The following table holds calculated values. It gives the Fermi velocity and density of states near the Fermi level for 10 crystals with the Heusler structure. The calculations used MS2 in GPAW. Before these calculations, the structures were relaxed with another method. That method was PBEsol. The formula of each crystal gives its mean atomic mass. No calculation is involved in that value.

```
crystal  mean atomic mass (u)  mean Fermi velocity (×10⁵ m/s)  DOS within 0.2 eV of the Fermi level (states/eV per atom)
MnGaCo2                    61                           2.822                                                        0.4
TiPd2Ir                   113                           2.828                                                        0.9
TiAgPd2                    92                           3.960                                                        0.9
TiZnPd2                    82                           4.131                                                        0.7
GaPt2W                    161                           4.672                                                        0.8
Ni2AgSn                    86                           6.666                                                        0.5
MnGaPt2                   129                           6.937                                                        0.5
HfInAg2                   127                           7.180                                                        0.3
ScInAu2                   138                           7.569                                                        0.4
ZnAg2Sn                   100                          10.853                                                        0.3
```

As a rule, a higher density of states near the Fermi level goes with a lower Fermi velocity in this table. GaPt2W and MnGaCo2 go against this tendency. The density of states near the Fermi level of GaPt2W is higher, at 0.8 states/eV per atom against 0.4 states/eV per atom. Yet its Fermi velocity is higher, at 4.672 ×10⁵ m/s against 2.822 ×10⁵ m/s. Consider the 3 crystals that contain palladium. Their Fermi velocity has a mean of 3.640 ×10⁵ m/s. The other crystals have a mean Fermi velocity of 6.671 ×10⁵ m/s.